Here we compare 7 crystals of space group Pmmm. We calculate their lattice parameter b, maximum atomic spin moment and Fermi velocity with WC, using SIESTA 5.4.2.

| crystal | b (Å) | max. spin moment of an atom (μB) | mean Fermi velocity (×10⁵ m/s) |
|---|---|---|---|
| Ni3Pt | 3.52 | 0.70 | 2.335 |
| MnFeCoNi | 3.47 | 1.82 | 2.595 |
| FeNi3 | 3.49 | 2.75 | 2.740 |
| FeCo3 | 3.48 | 2.54 | 3.151 |
| FeCoNiPd | 3.59 | 2.86 | 3.500 |
| FeCoNiPt | 3.62 | 2.86 | 3.657 |
| FePd3 | 3.74 | 3.25 | 3.931 |

FePd3 has the highest Fermi velocity in the table, 3.931 ×10⁵ m/s, and Ni3Pt has the lowest Fermi velocity, 2.335 ×10⁵ m/s. The maximum atomic spin moment and the Fermi velocity mostly go up together in this table. FeNi3 and FeCo3 break the tendency. The maximum atomic spin moment is larger for FeNi3 (2.75 μB, against 2.54 μB), while the Fermi velocity is lower for FeNi3 (2.740 ×10⁵ m/s, against 3.151 ×10⁵ m/s).